Listed below are the ionisation energy, electron affinity and band gap of 7 films that contain oxygen, as calculated with LDA in GPAW 26.7.0 with local orbitals. The calculations were carried out on structures that had already been relaxed with PBE.

```
crystal        crystal structure                    film  ionisation energy (eV)  electron affinity (eV)  band gap (eV)
GeO2(0001)                P3_121                   9.6 Å                   8.414                   4.915           3.50
SiO2(001)               P4_32_12                   8.8 Å                   8.101                   4.225           3.88
Zn3S2O(10-10)                  –  10 Å, O at the surface                   6.027                   4.573           1.45
Ta2O5(010)                     –  13 Å, O at the surface                   5.945                   5.190           0.76
HfSiO4(110)                F-43m                   8.7 Å                   5.884                   5.216           0.67
HfO2(100)               P4_2/nmc                   5.4 Å                   5.258                   2.743           2.52
ZnBe3O4(010)                Amm2                   6.8 Å                   4.673                   4.276           0.40
```

Values of the ionisation energy range from 4.673 eV for ZnBe3O4(010) to 8.414 eV for GeO2(0001). Crystals with a larger band gap tend to have a higher ionisation energy as well. Counter to the trend, HfO2(100) shows an ionisation energy of 5.258 eV, which is lower than the 5.945 eV found for Ta2O5(010), even though HfO2(100) has the larger band gap (2.52 eV against 0.76 eV).